This table lists the distance to the site's neighbours, substitution energy and change in volume per atom of 10 point defects in crystals that contain silicon, calculated with PET-MAD-S 1.6 in UPET.

| crystal | crystal structure | defect | mean distance to neighbours (Å) | substitution energy (eV) | change in volume (%) |
|---|---|---|---|---|---|
| CuPdSi2Ge2 | R3m | Sb-doped, cell of 24 atoms | 2.868 | 0.3 | 3.40 |
| Li2Si | R-3m | Zn-doped, cell of 24 atoms | 2.842 | 0.5 | -2.17 |
| TiTaSi4 | Amm2 | Sc-doped, cell of 30 atoms | 2.693 | 0.3 | 1.69 |
| ZrTiSi2 | Pmn2_1 | Ga-doped, cell of 32 atoms | 2.690 | 0.5 | 0.57 |
| HfTi2TaSi8 | Pm | V-doped, cell of 24 atoms | 2.652 | 0.9 | -1.09 |
| Li4HgRh2Si | R3m | Ge-doped, cell of 32 atoms | 2.568 | 0.2 | 0.76 |
| Si7Sn | Amm2 | Al-doped, cell of 32 atoms | 2.409 | 0.0 | -0.91 |
| Si7Ge3 | Cm | Ga-doped, cell of 30 atoms | 2.399 | 0.1 | 0.58 |
| Si5Ge | Cm | P-doped, cell of 36 atoms | 2.362 | -0.2 | -0.51 |
| Si7C | P-43m | P-doped, cell of 32 atoms | 2.361 | -1.6 | 3.23 |

The substitution energy and the distance to the site's neighbours mostly move together, so a higher substitution energy usually means a larger distance to the site's neighbours. Not every pair fits. The substitution energy of V-doped HfTi2TaSi8 is higher than that of Sb-doped CuPdSi2Ge2 (0.9 eV against 0.3 eV), and still the distance to the site's neighbours of V-doped HfTi2TaSi8 is smaller (2.652 Å against 2.868 Å). On average, the substitution energy is 0.6 eV for the 3 crystals that contain titanium and -0.1 eV for the rest.

The defects are neutral, and their energies are for atoms exchanged with the pure elements.